The table lists the minimum direct gap, mean nearest-neighbour distance and density of 9 crystals that contain oxygen, calculated with PBE+SOC in SIESTA 5.4.2. Unlike the other columns, the mean atomic mass comes from the formula, not from the calculations.

```
crystal         structure  minimum direct gap (eV)  mean atomic mass (u)  mean nearest-neighbour distance (Å)  density (g/cm³)
Li2O                Pn-3m                    3.051                  9.96                                 1.83            1.321
MgO             rock salt                    4.212                 20.15                                 2.14            3.412
BaTiO3   cubic perovskite                    1.823                 46.64                                 2.18            5.934
BaTiO3               Amm2                    2.725                 46.64                                 2.07            5.802
BaTiO3               P4mm                    2.253                 46.64                                 2.10            5.827
BaTiO3                R3m                    2.892                 46.64                                 2.06            5.796
SrO             rock salt                    3.378                 51.81                                 2.60            4.885
K2HgO2             I4/mmm                    1.994                 62.16                                 2.27            4.885
BaO             NiAs type                    2.481                 76.66                                 2.76            6.084
```

The minimum direct gap broadly decreases as the density increases across the table. One departure from this trend concerns BaTiO3 (Amm2) and K2HgO2. Although the density of BaTiO3 (Amm2) is higher (5.802 g/cm³ versus 4.885 g/cm³), its minimum direct gap is larger (2.725 eV versus 1.994 eV).